**A table of mean nearest-neighbour distance and surface energy for films with (0001) faces that contain oxygen**

Using SevenNet-l3i5 in SevenNet, we obtained the mean nearest-neighbour distance and surface energy of 18 films with (0001) faces that contain oxygen. The table shows them.

```
crystal         crystal structure    film  mean nearest-neighbour distance (Å)  surface energy (J/m²)
Mg2Pt3O8(0001)               R-3m   9.7 Å                               2.0439                  0.544
MgTiO3(0001)                  R-3  13.9 Å                               1.9056                  0.997
Ce2O3(0001)                 P-3m1   5.9 Å                               2.3599                  0.627
Y2O3(0001)                   R-3c  12.7 Å                               2.2008                  1.284
Al2O3(0001)                  R-3c   8.7 Å                               1.8046                  1.536
GaInO3(0001)                  R-3   9.4 Å                               2.0069                  0.958
LuInO3(0001)                  R-3   9.8 Å                               2.1182                  1.417
In2O3(0001)                  R-3c   9.8 Å                               2.1035                  0.991
TiNiO3(0001)                  R-3   9.0 Å                               1.8848                  1.585
Ga2O3(0001)                  R-3c   9.1 Å                               1.8957                  0.846
GeO2(0001)                 P3_221   9.5 Å                               1.7542                  0.487
TiZnO3(0001)                  R-3   9.4 Å                               1.9051                  0.464
La2O3(0001)                 P-3m1  18.1 Å                               2.4382                  0.630
InCu3O2(0001)                R-3m   9.8 Å                               1.9266                  0.185
ZnSnO3(0001)                  R-3  18.7 Å                               2.0316                  0.329
SiO2(0001)                 P3_121   9.2 Å                               1.5984                  2.193
Sc2O3(0001)                  R-3c   9.4 Å                               2.0382                  1.307
MgSiO3(0001)                  R-3   4.6 Å                               1.8232                  0.996
```

The mean nearest-neighbour distance ranges from 1.5984 Å for SiO2(0001) to 2.4382 Å for La2O3(0001). We find no clear link between surface energy and mean nearest-neighbour distance in these crystals.